What follows is a table of 10 crystals of space group Cmmm. For each, the density, mean nearest-neighbour distance and minimum direct gap come from calculations with PBE, carried out in the unnamed plane-wave code.

| crystal | density (g/cm³) | mean nearest-neighbour distance (Å) | minimum direct gap (eV) |
|---|---|---|---|
| Ba4Zr5SnO15 | 6.0 | 2.2778 | 3.13 |
| HfSnO4 | 7.8 | 2.0958 | 2.16 |
| NaLaTi2O6 | 4.9 | 2.0864 | 2.01 |
| Ba3Zr2SnO9 | 6.4 | 2.2698 | 3.82 |
| Ba2SrHf3O9 | 7.9 | 2.2605 | 3.82 |
| Zr2SiGeO8 | 5.2 | 1.8921 | 1.27 |
| Si2SnCO8 | 4.7 | 1.6890 | 1.95 |
| Ba4MgZr5O15 | 5.7 | 2.2359 | 3.01 |
| VInO4 | 5.5 | 1.9224 | 0.61 |
| Ba4SrZr5O15 | 5.9 | 2.2765 | 3.33 |

Crystals with a larger minimum direct gap tend to have a larger mean nearest-neighbour distance as well. Compare Ba2SrHf3O9 and Ba4Zr5SnO15: the minimum direct gap is larger for Ba2SrHf3O9 (3.82 eV, against 3.13 eV), while the mean nearest-neighbour distance is smaller (2.2605 Å, against 2.2778 Å).

Another case of this kind involves Si2SnCO8 and VInO4. With a larger minimum direct gap of 1.95 eV against 0.61 eV for VInO4, Si2SnCO8 might be expected to follow the tendency, yet its mean nearest-neighbour distance of 1.6890 Å is smaller than the 1.9224 Å found for VInO4. The largest mean nearest-neighbour distance belongs to Ba4Zr5SnO15 (2.2778 Å), while Si2SnCO8 has the smallest (1.6890 Å).

The volumes from PBE are usually somewhat larger than measured values, so the densities it gives are somewhat too low.